### Computed distance to the site's neighbours, substitution energy and maximum gap near the Fermi level for phosphorus-doped crystals that contain sulfur

Calculation setup: PBE+D3(BJ), code GPAW. The table gives distance to the site's neighbours, substitution energy and maximum gap near the Fermi level for 11 phosphorus-doped crystals that contain sulfur.

| crystal | crystal structure | defect | mean distance to neighbours (Å) | substitution energy (eV) | max. gap near the Fermi level (eV) |
|---|---|---|---|---|---|
| WMoSe2S2 | P3m1 | P-doped, cell of 36 atoms | 2.404 | 1.187 | 0.409 |
| BiSI | Pnma | P-doped, cell of 24 atoms | 2.709 | 2.192 | 1.193 |
| W2Mo2SeS7 | P3m1 | P-doped, cell of 48 atoms | 2.419 | 1.799 | 0.317 |
| Hf2Se3S | P-3m1 | P-doped, cell of 36 atoms | 2.538 | 2.401 | 0.216 |
| SnSeS | P3m1 | P-doped, cell of 24 atoms | 2.618 | 1.892 | 0.214 |
| W2Se3S | P3m1 | P-doped, cell of 24 atoms | 2.421 | 1.634 | 0.414 |
| W4SeS7 | Cm | P-doped, cell of 24 atoms | 2.422 | 1.770 | 0.557 |
| W2Mo2Se7S | Pm | P-doped, cell of 24 atoms | 2.402 | 1.181 | 0.432 |
| MoS2 | P6_3/mmc | P-doped, +1.5% biaxial strain in the (0001) plane, cell of 24 atoms | 2.418 | 1.670 | 0.266 |
| MoSeS | P6_3mc | P-doped, +1.5% biaxial strain in the (0001) plane, cell of 24 atoms | 2.413 | 1.571 | 0.276 |
| W3MoSe4S4 | P-6m2 | P-doped, cell of 36 atoms | 2.406 | 1.285 | 0.438 |

The substitution energy of P-doped Hf2Se3S is the highest in the set (2.401 eV), and that of P-doped W2Mo2Se7S is the lowest (1.181 eV). Substitution energy tends to follow distance to the site's neighbours: the entries with a larger distance to the site's neighbours mostly show a higher substitution energy. P-doped BiSI and P-doped Hf2Se3S do not fit the tendency. The distance to the site's neighbours of P-doped BiSI is larger (2.709 Å against 2.538 Å), while its substitution energy is lower (2.192 eV against 2.401 eV). 6 of the crystals contain molybdenum. Their mean substitution energy is 1.449 eV, compared with 1.978 eV for the rest. Defect energies are for neutral defects, with atoms exchanged with the pure elements.